**Results for crystals of space group I4/mmm: volume per atom and product of resistivity and mean free path**

Calculated values of volume per atom and product of resistivity and mean free path for 11 crystals of space group I4/mmm are given below. All runs used r2SCAN in VASP 6.6.1.

| crystal | volume per atom (Å³) | resistivity × mean free path (×10⁻¹⁶ Ω m²) |
|---|---|---|
| CsS2 | 35.6 | 20.6 |
| CsO2 | 23.1 | 14.7 |
| Hf2Mo | 19.7 | 7.5 |
| LaC2 | 17.1 | 12.8 |
| TiGa2 | 16.0 | 10.0 |
| Al3W2 | 15.3 | 13.6 |
| NbRu2 | 15.1 | 8.7 |
| AlCuPt2 | 13.8 | 11.0 |
| AlCuPd2 | 13.6 | 10.5 |
| Sc2BC2 | 11.9 | 15.8 |
| ZrH2 | 9.2 | 19.4 |

No clear relation between the product of resistivity and mean free path and the volume per atom was seen in this table. CsS2 came out with the largest product of resistivity and mean free path (20.6 ×10⁻¹⁶ Ω m²), while Hf2Mo had the smallest product of resistivity and mean free path (7.5 ×10⁻¹⁶ Ω m²).